# Table of density of states near the Fermi level and work function for films with (110) faces

For this table I ran VASP 6.6.1 with PBE on 10 films with (110) faces and took their density of states near the Fermi level and work function from the output. All structures had been relaxed with LDA first, and I used them as they were.

| crystal | crystal structure | film | DOS within 0.2 eV of the Fermi level (states/eV per atom) | work function (eV) |
|---|---|---|---|---|
| TiCu(110) | P4/mmm | 9.3 Å | 1.403 | 3.843 |
| Ti2Ag(110) | I4/mmm | 4.0 Å | 1.482 | 3.847 |
| HfC(110) | rock salt | 9.7 Å | 0.314 | 3.481 |
| WMoSi4(110) | P4/mmm | 9.0 Å | 0.436 | 4.273 |
| MnS(110) | rock salt | 10.1 Å | 0.802 | 4.204 |
| MnFe2Ni(110) | P4/mmm | 3.4 Å | 1.277 | 4.535 |
| AlRu(110) | CsCl type | 10.5 Å | 0.908 | 4.716 |
| AlCo(110) | CsCl type | 9.9 Å | 0.557 | 4.861 |
| NbAlRu2(110) | P4/mmm | 6.5 Å | 0.742 | 4.628 |
| LiInO(110) | P4/mmm | 6.2 Å | 0.184 | 3.770 |

I get the highest density of states near the Fermi level for Ti2Ag(110) (1.482 states/eV per atom) and the lowest density of states near the Fermi level for LiInO(110) (0.184 states/eV per atom). I can't find any clear relation between density of states near the Fermi level and work function in this table.